Using VASP, the band gap, formation energy and mean nearest-neighbour distance of 9 crystals that contain tellurium were calculated with r2SCAN. The results are set out in the table below.

| crystal | band gap (eV) | formation energy (eV/atom) | mean nearest-neighbour distance (Å) |
|---|---|---|---|
| AgTe2Se (I4/mmm) | 0.000 | −0.0100 | 2.9046 |
| CdHg2Te3 (P3m1) | 0.000 | −0.3144 | 2.8437 |
| Hg3SnTe2S2 (P4/mmm) | 0.000 | −0.0919 | 2.8793 |
| Hg4TeSeS2 (Amm2) | 0.000 | −0.1820 | 2.6296 |
| In2CuAgTe2Se2 (C2) | 0.217 | −0.4420 | 2.5580 |
| Zn3Cd3Te5Se (P3m1) | 0.750 | −0.5575 | 2.6772 |
| Cd6HgTe6Se (Cm) | 0.779 | −0.5312 | 2.7886 |
| Ba2CdTe3 (Pnma) | 1.858 | −1.5919 | 3.0642 |
| KPTeH2O3 (Cm) | 3.542 | −1.5011 | 1.5545 |

Crystals with a higher formation energy mostly have a smaller band gap. An exception is Cd6HgTe6Se: its formation energy is higher than that of Zn3Cd3Te5Se (−0.5312 eV/atom against −0.5575 eV/atom), yet its band gap is larger (0.779 eV against 0.750 eV).